## Point defects in crystals that contain selenium: maximum gap near the Fermi level and distance to the site's neighbours

The following table gives maximum gap near the Fermi level and distance to the site's neighbours for 10 point defects in crystals that contain selenium. Each value is a calculated one. The method is PBE+D3(BJ), and the program is VASP.

\begin{tabular}{lrrrr}
\hline
crystal & crystal structure & defect & max. gap near the Fermi level (eV) & mean distance to neighbours (Å) \\
\hline
WSeS & P-3m1 & 12.5\% P & 0.63 & 2.43 \\
WMo2Se3S3 & Cm & As-doped, cell of 27 atoms & 0.62 & 2.55 \\
Hf2SeS3 & P3m1 & Sc-doped, −1.5\% biaxial strain in the (0001) plane, cell of 24 atoms & 0.36 & 2.55 \\
Sb4Se3SI4 & Pm & P-doped, cell of 24 atoms & 1.17 & 2.62 \\
W3MoSe8 & Pmm2 & Br-doped, cell of 24 atoms & 0.65 & 2.62 \\
BiSbSe2Br2 & P2\_1/m & S-doped, cell of 24 atoms & 1.28 & 2.62 \\
MoSe2 & P6\_3/mmc & Te-doped, cell of 24 atoms & 0.70 & 2.70 \\
GaIn3Se2S2 & P3m1 & Te-doped, cell of 32 atoms & 0.46 & 2.79 \\
Bi2Se3 & R-3m & 4.76\% Cl, −1\% biaxial strain in the (0001) plane & 0.34 & 2.93 \\
SbSeI & Pnma & 12.5\% Pb & 1.31 & 3.09 \\
\hline
\end{tabular}

Of all crystals here, SbSeI with 12.5% Pb has the largest distance to the site's neighbours, with 3.09 Å. At the other end is WSeS with 12.5% P, with 2.43 Å. The maximum gap near the Fermi level and the distance to the site's neighbours show no clear relation in this table. A mean distance to the site's neighbours of 2.53 Å holds for the 3 crystals that contain tungsten. The other crystals have a mean distance to the site's neighbours of 2.76 Å.